Table: lattice parameter a, elastic constant C12 and formation energy for crystals with the Heusler structure

The table below lists the lattice parameter a, elastic constant C12 and formation energy of 8 crystals with the Heusler structure, which I calculated with PET-OMAD-S in UPET.

| crystal | a (Å) | C12 (GPa) | formation energy (eV/atom) |
|---|---|---|---|
| LiIn2Pt | 6.5132 | 88.5 | -0.5231 |
| Cd2AgAu | 6.6216 | 98.8 | -0.1444 |
| LiZn2Rh | 5.9322 | 105.8 | -0.3797 |
| LiAl2Pt | 6.0371 | 109.7 | -0.8229 |
| LiGa2Pt | 6.0849 | 110.2 | -0.6315 |
| ZnPd2Bi | 6.5061 | 117.2 | -0.2692 |
| LiHfPd2 | 6.2946 | 122.6 | -0.6292 |
| Ta2CdMo | 6.5201 | 199.6 | 0.2678 |

On the whole, crystals with a larger lattice parameter a also have a higher formation energy, though the rule is not strict. Compare LiGa2Pt and LiZn2Rh. The lattice parameter a is 6.0849 Å for LiGa2Pt and 5.9322 Å for LiZn2Rh, the formation energy -0.6315 eV/atom and -0.3797 eV/atom. Here the crystal with the larger lattice parameter a has the lower formation energy, contrary to the trend.

If I average the formation energy over the 5 crystals that contain lithium, I get -0.5973 eV/atom. For the rest the mean is -0.0486 eV/atom. I find the highest formation energy for Ta2CdMo, at 0.2678 eV/atom, and the lowest for LiAl2Pt, at -0.8229 eV/atom.